Band gaps of crystals that contain oxygen

The band gaps of 9 crystals that contain oxygen were calculated with SCAN, using GPAW, and are given in the table. Structures were relaxed beforehand with PBEsol. Mean atomic mass is not a calculated result. It follows from the formula.

```
crystal                    mean atomic mass (u)  band gap (eV)
SiO2 (Pna2_1)                             20.03           6.30
Li2ZrO3 (C2/c)                            25.52           4.52
GeO2 (P6_322)                             34.88           3.87
Ba2HfTiO6 (P4/mmm)                        59.70           2.80
SnO2 (P6_322)                             50.24           2.64
SrTiO3 (cubic perovskite)                 36.70           2.34
MgCdSn2O6 (R3)                            47.01           2.33
Ta2CuHgO6 (R32)                           72.20           0.00
CoPdO2 (R-3m)                             49.34           0.00
```

Mean atomic mass tends to be lower where band gap is larger. Compare Ba2HfTiO6 and MgCdSn2O6. Ba2HfTiO6 has a larger band gap (2.80 eV vs 2.33 eV), but its mean atomic mass is higher: 59.70 u vs 47.01 u.